**Outward shift of the neighbours, defect formation energy and maximum shift of a host atom of point defects in crystals that contain antimony**

Unnamed-code calculations with PBEsol gave the outward shift of the neighbours, defect formation energy and maximum shift of a host atom of the 17 point defects in crystals that contain antimony tabulated below.

```
crystal       crystal structure                                                              defect  mean outward shift of neighbours (Å)  defect formation energy (eV)  max. shift of a host atom (Å)
Al2Ga3Sb4As                Imm2         Ga-on-Al antisite (next to 2 As and 2 Sb), cell of 50 atoms                                   0.0                           0.1                          0.012
SrCuSb                 P6_3/mmc                                        Sb vacancy, cell of 23 atoms                                   0.0                           3.6                          0.053
GaIn2Sb3                   P3m1                  In-on-Sb antisite (next to 4 In), cell of 24 atoms                                   0.0                           1.2                          0.066
Al2Ga3InSb6                  Cm                   In-on-Sb antisite (site 3 of 4), cell of 36 atoms                                   0.0                           1.6                          0.081
BaCaAu2Sb2                P-3m1                                        Ba vacancy, cell of 23 atoms                                   0.0                           3.7                          0.084
Zr3Ni3Sb4                 I-43d                                        Ni vacancy, cell of 39 atoms                                  -0.1                           1.3                          0.086
SrZnSbF                  P4/nmm                                         F vacancy, cell of 31 atoms                                   0.1                           6.1                          0.097
PtSbAs                    P2_13                                 Sb-on-As antisite, cell of 48 atoms                                   0.1                           0.3                          0.121
Ga7Sb4As3                    Cm                   As-on-Ga antisite (site 1 of 7), cell of 28 atoms                                   0.1                           1.5                          0.214
Na2SrCdSb2               Pmc2_1                                 Cd-on-Sr antisite, cell of 24 atoms                                   0.0                           2.6                          0.288
Bi2Sb2Te5Se                   –  Te-on-Bi antisite (next to 1 Se and 5 Te), sheet, cell of 20 atoms                                   0.1                           1.1                          0.543
ScSbTe2Se                     –                          Te-on-Sb antisite, sheet, cell of 35 atoms                                   0.2                           1.3                          0.546
Al2Ga2In3Sb7                R3m                          In vacancy (site 2 of 3), cell of 41 atoms                                  -0.5                           1.8                          0.567
AlGaIn3Sb5                  R3m                          In vacancy (site 1 of 3), cell of 39 atoms                                  -0.5                           1.8                          0.577
In6SbP5                      Cm                          In vacancy (site 2 of 6), cell of 35 atoms                                  -0.5                           2.2                          0.696
Al6InSb7                    R3m                          Sb vacancy (site 6 of 7), cell of 41 atoms                                  -0.3                           3.2                          0.815
Sb4Te3S3                      –    S-on-Sb antisite (next to 2 S and 4 Te), sheet, cell of 20 atoms                                   0.2                           1.1                          1.113
```

No clear link between maximum shift of a host atom and outward shift of the neighbours appears here. The largest maximum shift of a host atom belongs to the S-on-Sb antisite in Sb4Te3S3 (1.113 Å), the smallest maximum shift of a host atom to the Ga-on-Al antisite in Al2Ga3Sb4As (0.012 Å).